**Calculated Poisson's ratio and bulk modulus of crystals that contain antimony**

For 12 crystals that contain antimony I computed the Poisson's ratio and bulk modulus with PBE in VASP. The table gives the results. Unlike the other columns, the mean atomic mass follows directly from the formula.

\begin{tabular}{lrrr}
\hline
crystal & Poisson's ratio & bulk modulus (GPa) & mean atomic mass (u) \\
\hline
HgSb4 (P2\_1/c) & 0.299 & 18.8 & 138 \\
GaIn2Sb3 (Imm2) & 0.265 & 39.1 & 111 \\
AlGaBiSb (Pmm2) & 0.259 & 41.7 & 107 \\
In3Sb2P (I-4m2) & 0.281 & 42.4 & 103 \\
Al2GaIn2Sb5 (Imm2) & 0.257 & 42.4 & 96 \\
AlGa4Sb5 (Imm2) & 0.239 & 44.9 & 91 \\
YNiSb (half-Heusler) & 0.244 & 90.1 & 90 \\
AlGaSbAs (Cm) & 0.248 & 54.3 & 73 \\
Al4SbAs3 (Amm2) & 0.254 & 61.4 & 57 \\
Na3SbSe2S2 (Fmm2) & 0.310 & 18.0 & 52 \\
Al5SbAs3P (Imm2) & 0.256 & 65.6 & 51 \\
CsSbH2O4 (P2\_1) & 0.311 & 15.3 & 40 \\
\hline
\end{tabular}

- The highest Poisson's ratio I found is that of CsSbH2O4 (0.311). The lowest Poisson's ratio is that of AlGa4Sb5 (0.239).
- The bulk modulus and the Poisson's ratio tend to run against each other: a higher bulk modulus mostly comes with a lower Poisson's ratio.
- An exception to this tendency: Al5SbAs3P has a bulk modulus of 65.6 GPa, above the 44.9 GPa of AlGa4Sb5, but its Poisson's ratio (0.256) is higher than that of AlGa4Sb5 (0.239).
- Taking the 6 crystals that contain aluminium separately, I get a mean Poisson's ratio of 0.252. The other crystals average 0.285.